The table below lists the lattice parameter c, band gap and longitudinal speed of sound of 7 crystals of space group P31m that contain antimony, all calculated with PBE in VASP.

\begin{tabular}{lrrr}
\hline
crystal & c (Å) & band gap (eV) & longitudinal speed of sound (km/s) \\
\hline
B6Sb3AsP2 & 5.804 & 0.3 & 7.1 \\
B6Sb3As2P & 5.847 & 0.5 & 6.8 \\
Al3Ga3Sb3AsP2 & 6.863 & 0.2 & 5.0 \\
Al3In3SbAs3P2 & 6.918 & 0.6 & 4.8 \\
Al3In3Sb2As3P & 7.043 & 0.3 & 4.5 \\
Al3Ga2InSb6 & 7.297 & 0.2 & 4.1 \\
In6SbAs2P3 & 7.141 & 0.0 & 4.1 \\
\hline
\end{tabular}

Crystals with a higher longitudinal speed of sound tend to have a smaller lattice parameter c.